Below we give the transverse speed of sound and bulk modulus for 7 crystals of four elements, as calculated with PET-OMat-S in UPET. We obtain the mean atomic mass from the chemical formula, not from the calculations.

| crystal | structure | transverse speed of sound (km/s) | bulk modulus (GPa) | mean atomic mass (u) |
|---|---|---|---|---|
| ScAgTeS | P1 | 1.34 | 39.00 | 78.1 |
| Ga3In2Sb4As | Cm | 2.13 | 42.60 | 100.1 |
| Fe3NiSb3As5 | Pm | 2.70 | 98.59 | 80.5 |
| Ti3CoNi4Si4 | Pm | 3.46 | 172.29 | 45.8 |
| FeCo3Ni4B4 | Amm2 | 3.68 | 253.88 | 42.6 |
| Mn8Co4Si3Ge | P-43m | 3.76 | 199.93 | 52.0 |
| TaWMo2P4 | Pmm2 | 3.77 | 210.76 | 85.1 |

- A higher transverse speed of sound mostly goes with a higher bulk modulus in this set.
- One exception is Mn8Co4Si3Ge: its transverse speed of sound is higher than that of FeCo3Ni4B4 (3.76 km/s against 3.68 km/s), yet its bulk modulus is lower (199.93 GPa against 253.88 GPa).
- Of all entries, FeCo3Ni4B4 shows the highest bulk modulus, at 253.88 GPa, while ScAgTeS shows the lowest bulk modulus, at 39.00 GPa.